Table below has 8 crystals of space group I4mm that contain nitrogen. Columns: elastic constant C13, transverse speed of sound and lattice parameter a. All values calculated with PET-OMat-S in UPET 0.3.1.

| crystal | C13 (GPa) | transverse speed of sound (km/s) | a (Å) |
|---|---|---|---|
| WMoN2 | 130.38 | 3.19 | 2.8712 |
| Ti2NbCN2 | 133.67 | 5.13 | 3.0704 |
| HfTiCrN3 | 127.52 | 3.85 | 3.0721 |
| HfTi3NbN5 | 156.45 | 4.25 | 3.0843 |
| Hf2Ti2VN5 | 124.84 | 3.92 | 3.0901 |
| ZrTi2CN2 | 127.40 | 5.23 | 3.1166 |
| Hf2NbCN2 | 126.62 | 3.59 | 3.2127 |
| Zr2NbCN2 | 122.78 | 4.47 | 3.2432 |

The elastic constant C13 of HfTi3NbN5 is the highest here, 156.45 GPa. That of Zr2NbCN2 is the lowest, 122.78 GPa. Trend: larger lattice parameter a, lower elastic constant C13. It holds for most rows, not all. One case that does not fit: HfTi3NbN5 against WMoN2. The lattice parameter a of HfTi3NbN5 is larger (3.0843 Å against 2.8712 Å). Its elastic constant C13 is higher (156.45 GPa against 130.38 GPa). HfTi3NbN5 and Hf2Ti2VN5 have nearly the same lattice parameter a (3.0843 Å and 3.0901 Å). Their elastic constants C13 differ clearly: 156.45 GPa and 124.84 GPa. Group trend for elastic constant C13: Ti2NbCN2 133.67 GPa, Zr2NbCN2 122.78 GPa, Hf2NbCN2 126.62 GPa. Not monotonic.